### Table of formation energy, lattice parameter a and maximum zone-centre phonon frequency without LO shift: crystals of space group P-62m that contain silicon

The table lists 9 crystals of space group P-62m that contain silicon with their formation energy, lattice parameter a and maximum zone-centre phonon frequency without LO shift, all calculated with SevenNet-l3i5 in SevenNet 0.13.0.

```
crystal	formation energy (eV/atom)	a (Å)	max. phonon at Γ, no LO shift (cm⁻¹)
YGaSi	-0.5008	7.12	245
Ta6Si2B	-0.5792	7.01	479
Ga6Si2B	0.2796	6.98	270
ZrHfW2Si2	-0.6313	6.97	554
Mg6Si2B	0.0663	6.95	389
ZrHfMn2Si2	-0.7333	6.53	384
PdPtSi	-0.7043	6.44	352
ZrHfFe2Si2	-0.7532	6.44	383
Ti3Co3Si2Ge	-0.7518	6.01	386
```

No crystal here has a lattice parameter a above that of YGaSi, which is 7.12 Å, and none has one below that of Ti3Co3Si2Ge, which is 6.01 Å. On the whole, the lattice parameter a rises with the formation energy: where the formation energy is higher, the lattice parameter a tends to be larger too. Compare Ga6Si2B and YGaSi: the formation energy is 0.2796 eV/atom for Ga6Si2B and −0.5008 eV/atom for YGaSi, while the lattice parameter a is 6.98 Å and 7.12 Å. So here the higher formation energy goes with the smaller lattice parameter a. Split by whether they contain boron, the crystals give mean lattice parameters a of 6.98 Å (the 3 that do) and 6.58 Å (the rest).